Gallium vacancies compared by defect formation energy, maximum shift of a host atom, outward shift of the neighbours and maximum gap near the Fermi level

The table lists the defect formation energy, maximum shift of a host atom, outward shift of the neighbours and maximum gap near the Fermi level of 17 gallium vacancies, calculated with PBE in VASP 6.6.1.

<table>
<tr><th>crystal</th><th>crystal structure</th><th>defect</th><th>defect formation energy (eV)</th><th>max. shift of a host atom (Å)</th><th>mean outward shift of neighbours (Å)</th><th>max. gap near the Fermi level (eV)</th></tr>
<tr><td>GaAlP2</td><td>P3m1</td><td>Ga vacancy, cell of 35 atoms</td><td>4.38</td><td>0.102</td><td>-0.063</td><td>1.250</td></tr>
<tr><td>GaCuO2</td><td>P6_3/mmc</td><td>Ga vacancy, −1% biaxial strain in the (0001) plane, cell of 31 atoms</td><td>6.60</td><td>0.139</td><td>0.123</td><td>0.983</td></tr>
<tr><td>Al2GaBN4</td><td>Aem2</td><td>Ga vacancy, cell of 31 atoms</td><td>5.95</td><td>0.148</td><td>0.137</td><td>1.910</td></tr>
<tr><td>Al2GaAs2P</td><td>P3m1</td><td>Ga vacancy, cell of 23 atoms</td><td>3.34</td><td>0.166</td><td>-0.143</td><td>1.114</td></tr>
<tr><td>ZnGa2O4</td><td>spinel</td><td>Ga vacancy, cell of 27 atoms</td><td>8.61</td><td>0.204</td><td>0.186</td><td>1.801</td></tr>
<tr><td>Ga3AlN4</td><td>Cm</td><td>Ga vacancy (site 3 of 6), cell of 31 atoms</td><td>6.89</td><td>0.216</td><td>0.199</td><td>0.905</td></tr>
<tr><td>AlGa3O6</td><td>R3</td><td>Ga vacancy (site 3 of 3), cell of 39 atoms</td><td>8.56</td><td>0.227</td><td>0.161</td><td>2.868</td></tr>
<tr><td>AlGa6InN8</td><td>P-42m</td><td>Ga vacancy (site 1 of 3), cell of 31 atoms</td><td>6.79</td><td>0.239</td><td>0.238</td><td>0.436</td></tr>
<tr><td>AlGa2InO6</td><td>R3</td><td>Ga vacancy (site 1 of 2), cell of 39 atoms</td><td>8.79</td><td>0.262</td><td>0.182</td><td>2.284</td></tr>
<tr><td>AlGa4InN6</td><td>P3m1</td><td>Ga vacancy (site 2 of 4), cell of 35 atoms</td><td>6.86</td><td>0.264</td><td>0.252</td><td>0.427</td></tr>
<tr><td>Ga4InP5</td><td>Imm2</td><td>Ga vacancy (site 1 of 2), cell of 29 atoms</td><td>4.22</td><td>0.280</td><td>-0.155</td><td>0.933</td></tr>
<tr><td>ScGa3O6</td><td>R3</td><td>Ga vacancy (site 3 of 3), cell of 39 atoms</td><td>9.02</td><td>0.300</td><td>0.198</td><td>2.740</td></tr>
<tr><td>AlGaInN3</td><td>Pmm2</td><td>Ga vacancy, cell of 23 atoms</td><td>6.98</td><td>0.346</td><td>0.257</td><td>0.270</td></tr>
<tr><td>TiGa2O5</td><td>C2/c</td><td>Ga vacancy, cell of 31 atoms</td><td>8.08</td><td>0.367</td><td>0.225</td><td>1.923</td></tr>
<tr><td>AlGaO3</td><td>R32</td><td>Ga vacancy, cell of 39 atoms</td><td>8.34</td><td>0.367</td><td>0.150</td><td>3.443</td></tr>
<tr><td>GaP</td><td>R-3m</td><td>Ga vacancy, cell of 27 atoms</td><td>2.77</td><td>0.538</td><td>0.003</td><td>0.359</td></tr>
<tr><td>Al2Ga4Sb3P3</td><td>P-4m2</td><td>Ga vacancy (site 1 of 2), cell of 23 atoms</td><td>2.33</td><td>0.889</td><td>-0.351</td><td>0.359</td></tr>
</table>

At 0.889 Å, the maximum shift of a host atom of the Ga vacancy in Al2Ga4Sb3P3 is the largest. At 0.102 Å, that of the Ga vacancy in GaAlP2 is the smallest. In this table, maximum shift of a host atom and maximum gap near the Fermi level show no clear relation. Neutral defects only, with energies for exchange of atoms with the pure elements.